## Comparing films that contain oxygen by surface energy and maximum atomic spin moment

For 10 films that contain oxygen, we calculated the surface energy and maximum atomic spin moment with PBE, using VASP, and gathered the results in the table.

| crystal | crystal structure | film | surface energy (J/m²) | max. spin moment of an atom (μB) |
|---|---|---|---|---|
| Nd2SbO2(101) | I4/mmm | 3.8 Å | 0.61 | 2.9 |
| Na2CoSnO4(010) | C2/m | 4.7 Å | 0.95 | 2.6 |
| GdScO3(100) | Pnma | 11.5 Å | 1.11 | 6.8 |
| MnO2(100) | rutile | 8.9 Å | 0.87 | 2.8 |
| MgCoO2(100) | Pmn2_1 | 9.8 Å | 0.94 | 2.5 |
| FeSiO3(001) | C2/c | 9.9 Å | 1.28 | 3.7 |
| MgNiO2(11-20) | R-3m | 9.0 Å | 1.85 | 1.5 |
| Sr2FeO4(001) | I4/mmm | 6.2 Å | 0.52 | 2.8 |
| CrAuO2(11-20) | R-3m | 4.6 Å | 1.25 | 2.9 |
| FeH4Cl2O2(110) | C2/m | 5.8 Å | 0.09 | 3.6 |

No crystal in the table exceeds the maximum atomic spin moment of GdScO3(100), at 6.8 μB, and none falls below that of MgNiO2(11-20), at 1.5 μB. There is no clear trend linking surface energy and maximum atomic spin moment among these crystals.